8 crystals of space group Amm2. Columns: volume per atom, minimum optical phonon frequency and maximum zone-centre phonon frequency without LO shift. Values calculated with PET-OMat-S, run in UPET.

| crystal | volume per atom (Å³) | min. optical phonon at Γ (cm⁻¹) | max. phonon at Γ, no LO shift (cm⁻¹) |
|---|---|---|---|
| Hf2Si2Ge3C | 20.029 | -71 | 754.6 |
| Si7Pb | 22.547 | 36 | 478.0 |
| La2NiPdSi4 | 19.144 | 48 | 392.4 |
| Fe3Ni5Pt8 | 13.189 | 57 | 274.4 |
| ZrWSi4 | 15.400 | 68 | 404.6 |
| Al5CoNi3Ru | 12.291 | 83 | 394.9 |
| TiNbAl3NiRu4 | 14.122 | 89 | 328.9 |
| Fe6CoPt | 12.352 | 110 | 287.5 |

Range of volume per atom: from 12.291 Å³ for Al5CoNi3Ru to 22.547 Å³ for Si7Pb. In most rows a higher minimum optical phonon frequency goes with a smaller volume per atom.

Si7Pb vs Hf2Si2Ge3C: the minimum optical phonon frequency of Si7Pb is higher (36 cm⁻¹ vs -71 cm⁻¹), its volume per atom larger (22.547 Å³ vs 20.029 Å³). Contrary to the trend. Averaged over the 4 crystals that contain silicon, the volume per atom is 19.280 Å³. Over the rest it is 12.989 Å³.

In the table below, a negative phonon frequency stands for an imaginary one. Where such a value appears, the structure is not stable as given. Not all of these crystals are necessarily makeable. This type of calculation does not decide that, and some exist only on paper.